Calculated mean nearest-neighbour distance and density, crystals of space group C2/m that contain selenium

The following table holds mean nearest-neighbour distance and density of 8 crystals of space group C2/m that contain selenium, as computed with PBE+D3(BJ) in CP2K 2026.2. We take the mean atomic mass from the formula, not from the calculations.

```
crystal       mean atomic mass (u)  mean nearest-neighbour distance (Å)  density (g/cm³)
BiSbTe2Se                   132.98                               3.0091              7.0
Bi2Sb2Te3Se3                128.12                               2.9174              7.0
InSbSe3                      94.70                               2.7760              6.1
Se                           78.97                               2.7004              5.9
GeSn2Se6                     87.10                               2.6533              5.9
ZnSe3N                       63.26                               2.0458              5.3
SnSeS                        76.58                               2.6597              5.2
Sn3Se2S4                     71.37                               2.6242              5.0
```

- We see a general tendency for a larger mean nearest-neighbour distance to go with a higher mean atomic mass.
- Not every pair follows the pattern. For Se and GeSn2Se6, the mean nearest-neighbour distances are 2.7004 Å and 2.6533 Å, so Se has the larger mean nearest-neighbour distance, yet the mean atomic masses are 78.97 u and 87.10 u, and the mean atomic mass of Se is the lower one.
- Among these crystals, BiSbTe2Se shows the largest mean nearest-neighbour distance (3.0091 Å), while ZnSe3N shows the smallest (2.0458 Å).